### Crystals that contain aluminium: mean nearest-neighbour distance and density

Here are 10 crystals that contain aluminium with their mean nearest-neighbour distance and density. Every value comes from a PET-OMAD-S calculation in UPET 0.3.1.

<table>
<tr><th>crystal</th><th>structure</th><th>mean nearest-neighbour distance (Å)</th><th>density (g/cm³)</th></tr>
<tr><td>Al3GaAs2P2</td><td>Fmm2</td><td>2.395</td><td>3.5</td></tr>
<tr><td>ScAl3In2N6</td><td>P31m</td><td>1.950</td><td>4.8</td></tr>
<tr><td>AlGaIn4As5P</td><td>Cm</td><td>2.524</td><td>5.1</td></tr>
<tr><td>Al2GaInN4</td><td>Pm</td><td>1.924</td><td>5.2</td></tr>
<tr><td>AlBN2</td><td>Pmc2_1</td><td>1.655</td><td>3.4</td></tr>
<tr><td>Mg2Al5</td><td>C2/m</td><td>2.852</td><td>2.5</td></tr>
<tr><td>Al3In3Sb5N</td><td>Pm</td><td>2.476</td><td>5.3</td></tr>
<tr><td>AlIn3Sb4</td><td>Amm2</td><td>2.745</td><td>5.4</td></tr>
<tr><td>Li4AlAgSn2</td><td>C2/m</td><td>2.754</td><td>4.4</td></tr>
<tr><td>Al4CuRu</td><td>I422</td><td>2.532</td><td>5.0</td></tr>
</table>

The density spans from Mg2Al5, at 2.5 g/cm³, to AlIn3Sb4, at 5.4 g/cm³. Sorting by density does not put the mean nearest-neighbour distance in any recognisable order. For the 5 crystals that contain indium, the mean density comes to 5.2 g/cm³. The others average 3.8 g/cm³. Same density roughly, 5.1 g/cm³ for AlGaIn4As5P and 5.2 g/cm³ for Al2GaInN4, but a clear gap in mean nearest-neighbour distance, 2.524 Å against 1.924 Å.